## Crystals of space group P-3m1: calculated minimum direct gaps

For 10 crystals of space group P-3m1, we calculated the minimum direct gaps with LDA, using SIESTA, and the results are collected in the table below. The crystal structures used here had been relaxed beforehand with a different method, PBE. No calculation is needed for the mean atomic mass, which follows from the formula of each crystal.

| crystal | mean atomic mass (u) | minimum direct gap (eV) |
|---|---|---|
| Ba3ZrSn2O9 | 59 | 2.3 |
| HfAl2PbO6 | 54 | 1.6 |
| ScAl3O6 | 22 | 4.1 |
| ScAlN2 | 25 | 1.3 |
| ScGa3O6 | 35 | 2.0 |
| Y3ScO6 | 41 | 3.2 |
| Sc2InN3 | 41 | 2.0 |
| ScIn3O6 | 49 | 1.1 |
| Sr3Nb2CdO9 | 47 | 2.9 |
| Sr2H3I | 51 | 2.4 |

Of all the entries, ScAl3O6 reaches the largest minimum direct gap, 4.1 eV, whereas ScIn3O6 shows the smallest, 1.1 eV. No clear connection between the mean atomic mass and the minimum direct gap emerges from these values.